Listed are 7 crystals of three elements with their mean nearest-neighbour distance and longitudinal speed of sound, all computed at the MACE-MPA-0 level in MACE.

| crystal | structure | mean nearest-neighbour distance (Å) | longitudinal speed of sound (km/s) |
|---|---|---|---|
| Si3SnC2 | Cmc2_1 | 2.04 | 6.676 |
| TiWO5 | Pmn2_1 | 1.85 | 6.470 |
| Hf2Ta3C5 | Cm | 2.25 | 4.842 |
| Ge5Se3S2 | C2/m | 2.76 | 4.589 |
| AgTe2Se | I4/mmm | 2.94 | 3.317 |
| FeNiBi2 | Cmmm | 2.75 | 3.210 |
| Sb3As5Te6 | Pm | 2.84 | 3.040 |

Of these crystals, AgTe2Se has the largest mean nearest-neighbour distance, at 2.94 Å, and TiWO5 the smallest mean nearest-neighbour distance, at 1.85 Å. A higher longitudinal speed of sound tends to go with a smaller mean nearest-neighbour distance. Si3SnC2 and TiWO5 run against the tendency. Si3SnC2 has the higher longitudinal speed of sound, 6.676 km/s against 6.470 km/s, yet the larger mean nearest-neighbour distance, 2.04 Å against 1.85 Å.